For 14 crystals of four elements, the net spin moments per atom given below were calculated with vdW-DF-cx using VASP 6.6.1. The structures used here had first been relaxed with PBE. The mean atomic mass was obtained from the chemical formula rather than from the calculations.

| crystal | mean atomic mass (u) | net moment per atom (μB) |
|---|---|---|
| Co2Pt2SiGe (Pm) | 101 | 0.17 |
| Co2Pd2SiGe (Pm) | 72 | 0.17 |
| VGaSnC (P3m1) | 63 | 0.05 |
| Fe5Co2Ni2Pd (P4/mmm) | 62 | 1.87 |
| Co2NiRhP2 (P-62m) | 57 | 0.10 |
| Co2Ni2SiGe (Pm) | 56 | 0.10 |
| Ba2CoMoO6 (Fm-3m) | 53 | 0.30 |
| Ba2NiMoO6 (Fm-3m) | 53 | 0.20 |
| Ba2FeMoO6 (Fm-3m) | 52 | 0.40 |
| VGaGeC (P3m1) | 51 | 0.12 |
| K2ReCl2F4 (P4/mmm) | 46 | 0.37 |
| VGaSiC (P3m1) | 40 | 0.11 |
| LiTiPbH6 (P4/nmm) | 30 | 0.10 |
| LiTiPbH6 (F-43m) | 30 | 0.07 |

Among these crystals, VGaSnC has the smallest net spin moment per atom, 0.05 μB, while that of Fe5Co2Ni2Pd is largest, 1.87 μB. The net spin moment per atom does not follow the mean atomic mass in any clear way here. The mean atomic mass is 63 u for VGaSnC and 62 u for Fe5Co2Ni2Pd, nearly the same. The net spin moment per atom, however, is 0.05 μB for VGaSnC and 1.87 μB for Fe5Co2Ni2Pd.